## Band gaps for a set of crystals that contain carbon

The table below lists the band gaps of 10 crystals that contain carbon, calculated with LDA in VASP 6.6.1. Prior to these calculations, the crystal structures were relaxed with HSE06. The column for the mean atomic mass is derived from the formula of each crystal rather than from the calculations.

| crystal | mean atomic mass (u) | band gap (eV) |
|---|---|---|
| Na4P3C4N (Fmm2) | 21 | 2.444 |
| Y2C3N6 (C2/m) | 27 | 2.319 |
| CdCN2 (R-3m) | 38 | 2.220 |
| Na4P3C4N (Amm2) | 21 | 2.127 |
| Na4P3C4N (Pmm2) | 21 | 1.830 |
| Si3Ge4SnC8 (Fmm2) | 37 | 1.554 |
| SiGe4Sn3C8 (Fmm2) | 48 | 1.421 |
| SiGe2SnC4 (I2_12_12_1) | 43 | 1.413 |
| GeSiC2 (P-4m2) | 31 | 1.402 |
| GeSnC2 (P-4m2) | 54 | 1.269 |

- On the whole, the band gap is smaller where the mean atomic mass is higher.
- Y2C3N6 departs from this tendency: its mean atomic mass is higher than that of Na4P3C4N (Amm2) (27 u against 21 u), yet its band gap is larger (2.319 eV against 2.127 eV).
- The largest band gap in the table belongs to Na4P3C4N (Fmm2), at 2.444 eV, while the smallest is that of GeSnC2, at 1.269 eV.